Calculated effective electron mass, minimum direct gap and effective hole mass of crystals that contain cadmium

For 15 crystals that contain cadmium, the effective electron mass, minimum direct gap and effective hole mass were calculated in Quantum ESPRESSO with PBE. The results are tabulated here.

| crystal | structure | electron mass (mₑ) | minimum direct gap (eV) | hole mass (mₑ) |
|---|---|---|---|---|
| Li6CdO4 | P4_2/nmc | 0.5 | 2.746 | 1.698 |
| ZnCdHgS3 | Cm | 0.1 | 0.601 | 0.209 |
| Mg3Cd3Se5S | P3m1 | 0.1 | 1.099 | 0.413 |
| Zn4CdS5 | R3m | 0.2 | 1.515 | 0.524 |
| MgCd3Se2S2 | P3m1 | 0.1 | 0.969 | 0.356 |
| Zn3CdSe2S2 | P3m1 | 0.1 | 0.691 | 0.332 |
| Cd3HgS4 | P-4m2 | 0.1 | 0.548 | 0.198 |
| Zn3CdSe2S2 | Cmm2 | 0.1 | 1.155 | 0.277 |
| CsCdIF2 | Pmmm | 0.4 | 2.240 | 0.730 |
| Zn5Cd2SeS6 | R3m | 0.1 | 0.667 | 0.425 |
| Cs2CdAu4S4 | Ibam | 0.5 | 2.140 | 2.479 |
| BeCd2HgS4 | Pm | 0.1 | 0.966 | 0.329 |
| MgCd3SeS3 | R3m | 0.1 | 0.948 | 0.378 |
| MgCd2S3 | P6_3mc | 0.2 | 1.568 | 0.464 |
| Be3Cd3Se5S | P3m1 | 0.2 | 0.924 | 0.409 |

Where the minimum direct gap is larger, the effective hole mass is usually larger too. Zn3CdSe2S2 (Cmm2) has a larger minimum direct gap than Zn5Cd2SeS6 (1.155 eV against 0.667 eV). Its effective hole mass is nevertheless smaller: 0.277 mₑ against 0.425 mₑ.